For 9 niobium-doped crystals, the density of states near the Fermi level, change in volume per atom, substitution energy and distance to the site's neighbours were calculated at the PBEsol level using the unnamed code. The results are collected in the following table.

```
crystal      crystal structure                                                                defect  DOS within 0.4 eV of the Fermi level (states/eV per atom)  change in volume (%)  substitution energy (eV)  mean distance to neighbours (Å)
Ti3Ta3Al2C4               P3m1                                            Nb-doped, cell of 48 atoms                                                       0.34                   0.2                       0.5                           2.1254
MoN                   P6_3/mmc  Nb-doped, −0.8% biaxial strain in the (0001) plane, cell of 32 atoms                                                       0.38                   0.2                      -1.6                           2.1413
TaN                    WC type  Nb-doped, −2.4% biaxial strain in the (0001) plane, cell of 36 atoms                                                       0.05                   0.0                       0.0                           2.2028
TaCo3               Cu3Au type                                            Nb-doped, cell of 32 atoms                                                       1.06                   0.0                       0.3                           2.5366
Ti5Si3                P6_3/mcm                                            Nb-doped, cell of 48 atoms                                                       0.69                   0.4                       0.3                           2.6133
W2Si3Ge                   Cmmm                                            Nb-doped, cell of 24 atoms                                                       0.20                   0.9                      -0.5                           2.6295
Pd                         fcc                                            Nb-doped, cell of 27 atoms                                                       1.39                   0.5                      -2.9                           2.7177
HfSi2                     Cmcm                                            Nb-doped, cell of 30 atoms                                                       0.30                  -0.8                       0.6                           2.7346
TiAl3               Cu3Au type                                            Nb-doped, cell of 32 atoms                                                       0.56                   0.2                       0.4                           2.8087
```

The largest distance to the site's neighbours in the table belongs to Nb-doped TiAl3, with 2.8087 Å. The smallest belongs to Nb-doped Ti3Ta3Al2C4, with 2.1254 Å. Plotting the distance to the site's neighbours against the density of states near the Fermi level for these entries gives no recognizable trend. For the 3 entries that contain tantalum, the distance to the site's neighbours averages 2.2883 Å. For all other entries it averages 2.6075 Å. The defect energies are for neutral defects, with atoms exchanged with the pure elements.